The following 11 films with (11-20) faces are shown with band gap, ionisation energy and electron affinity. The calculations used PW91 and were run in GPAW. The structures were relaxed with PBEsol before these calculations.

| crystal | crystal structure | film | band gap (eV) | ionisation energy (eV) | electron affinity (eV) |
|---|---|---|---|---|---|
| SrCaF4(11-20) | R-3m | 7.9 Å | 5.570 | 6.7 | 1.149 |
| BaCaF4(11-20) | R-3m | 4.1 Å | 5.720 | 6.9 | 1.197 |
| Li2HCl(11-20) | R-3m | 15.0 Å | 3.735 | 5.5 | 1.800 |
| ScGaN2(11-20) | P3m1 | 5.0 Å | 1.559 | 4.5 | 2.948 |
| ZnCd2Te3(11-20) | P3m1 | 4.5 Å | 2.338 | 5.3 | 2.993 |
| TiSiC2(11-20) | P3m1 | 8.1 Å | 0.987 | 4.4 | 3.373 |
| AlGaInSb3(11-20) | P3m1 | 8.9 Å | 0.740 | 4.7 | 3.974 |
| GeTe(11-20) | R3m | 4.2 Å | 0.413 | 4.5 | 4.056 |
| GaInAsP(11-20) | P3m1 | 6.1 Å | 1.047 | 5.3 | 4.290 |
| ZnHgSeS(11-20) | R3m | 6.1 Å | 1.362 | 5.7 | 4.330 |
| ZnCdHgSe3(11-20) | P3m1 | 8.4 Å | 1.191 | 5.6 | 4.422 |

A larger band gap goes with a smaller electron affinity in most cases here. An exception is ZnHgSeS(11-20). It has a larger band gap than TiSiC2(11-20) (1.362 eV and 0.987 eV), yet a larger electron affinity (4.330 eV and 3.373 eV). ZnCdHgSe3(11-20) against AlGaInSb3(11-20) is a further exception. For ZnCdHgSe3(11-20) the band gap is 1.191 eV, for AlGaInSb3(11-20) it is 0.740 eV, so ZnCdHgSe3(11-20) has the larger band gap. The electron affinity of ZnCdHgSe3(11-20) is 4.422 eV, which is larger than 3.974 eV. At 4.422 eV, the electron affinity of ZnCdHgSe3(11-20) is the largest here. The electron affinity of SrCaF4(11-20), 1.149 eV, is the smallest.